# Densities of states near the Fermi level across a set of crystals of space group Cmmm

For 16 crystals of space group Cmmm I calculated the densities of states near the Fermi level with PBEsol, using Quantum ESPRESSO. The results are in the table. I used structures that had been relaxed beforehand with PBE. The mean atomic mass was not a result of the calculations but followed from the formula.

```
crystal,DOS within 0.2 eV of the Fermi level (states/eV per atom),mean atomic mass (u)
FeCoPt2,0.903,126.2
TaSi,0.417,104.5
Fe2NiPt,0.652,91.4
HfTa2NbN4,0.383,86.2
ZrHf3N4,0.305,85.3
PtSO,0.659,81.0
HfWO4,0.754,71.1
Zr3HfN4,0.333,63.5
MoSi,0.759,62.0
ZrHfCo4Si4,0.533,61.8
NbWO4,0.496,56.8
Zr4CN3,0.289,52.4
TiTaO4,0.562,48.8
NbVO4,0.592,34.6
TiNbO4,0.594,34.1
VGeO4,0.511,31.3
```

The density of states near the Fermi level did not follow the mean atomic mass in any clear way here. I split the table into the 4 crystals that contain nitrogen and the remainder. The mean density of states near the Fermi level was 0.328 states/eV per atom for the first group and 0.619 states/eV per atom for the second. In terms of density of states near the Fermi level, FeCoPt2 was at the top with 0.903 states/eV per atom and Zr4CN3 at the bottom with 0.289 states/eV per atom.